# Mean nearest-neighbour distance and band gap across crystals that contain strontium

We run MS-B86bl calculations in VASP 6.6.1 on 13 crystals that contain strontium and collect their mean nearest-neighbour distance and band gap in the table below. The formula alone fixes the mean atomic mass, so that column needs no calculation.

```
crystal    structure  mean nearest-neighbour distance (Å)  mean atomic mass (u)  band gap (eV)
SrCaTi2O6         R3                                2.013                    32           3.88
SrTiO3           R-3                                2.031                    37           3.90
Sr2CuO3         Immm                                2.156                    48           0.00
SrHfO3        I4/mcm                                2.193                    63           4.29
Sr2ZrHfO6       I4/m                                2.196                    54           4.08
SrZrO3        I4/mcm                                2.212                    45           3.92
SrS3            Aea2                                2.324                    46           1.67
SrMgO2        P4/mmm                                2.426                    36           2.18
SrCaO2        P4/mmm                                2.531                    40           3.77
BaSrO2        P4/mmm                                2.708                    64           2.62
SrAuAs      P6_3/mmc                                2.852                   120           0.00
Sr3SeS2        P-3m1                                3.083                    68           2.82
SrSe       CsCl type                                3.331                    83           1.84
```

- SrSe has the largest mean nearest-neighbour distance in the table, 3.331 Å, and SrCaTi2O6 has the smallest, 2.013 Å.
- If we compare any two crystals, the one with the larger mean nearest-neighbour distance most often has the higher mean atomic mass as well.
- One exception shows up with SrMgO2 and Sr2CuO3: SrMgO2 has the larger mean nearest-neighbour distance (2.426 Å against 2.156 Å), and still its mean atomic mass is lower, 36 u against 48 u.